Lattice parameter a and minimum optical phonon frequency across a set of crystals of the Cu3Au type

The table summarizes LDA results from SIESTA 5.4.2 for the lattice parameter a and minimum optical phonon frequency of 16 crystals of the Cu3Au type.

```
crystal  a (Å)  min. optical phonon at Γ (cm⁻¹)
NiCu3     3.49                           195.63
Fe3Ge     3.55                           171.33
VZn3      3.70                           185.46
CrIr3     3.75                           125.09
PtRh3     3.79                           170.78
TaIr3     3.86                           134.05
AuPd3     3.88                           138.04
HfIr3     3.89                           138.77
AgPt3     3.91                           127.32
LiGa3     3.96                            98.00
LiAl3     3.97                           219.74
Al3Au     3.98                            80.59
Au3Pt     4.02                            99.87
Ag3Au     4.03                           110.18
InAg3     4.11                           105.72
YIn3      4.51                            96.79
```

In this set the lattice parameter a and the minimum optical phonon frequency pull in opposite directions: where the lattice parameter a is larger, the minimum optical phonon frequency is mostly lower. Not every crystal follows this pattern. Compare LiAl3 and CrIr3, whose lattice parameter a values are 3.97 Å and 3.75 Å, respectively. Although the lattice parameter a of LiAl3 is larger, its minimum optical phonon frequency (219.74 cm⁻¹) is higher than that of CrIr3 (125.09 cm⁻¹).

Taken as a group, the 4 crystals that contain gold show a mean minimum optical phonon frequency of 107.17 cm⁻¹. For the remaining crystals the mean is 147.39 cm⁻¹. With a lattice parameter a of 3.97 Å for LiAl3 and 3.98 Å for Al3Au, the two are almost alike in this respect, but their minimum optical phonon frequency is quite different: 219.74 cm⁻¹ against 80.59 cm⁻¹. The highest minimum optical phonon frequency in the table belongs to LiAl3 (219.74 cm⁻¹), and the lowest to Al3Au (80.59 cm⁻¹).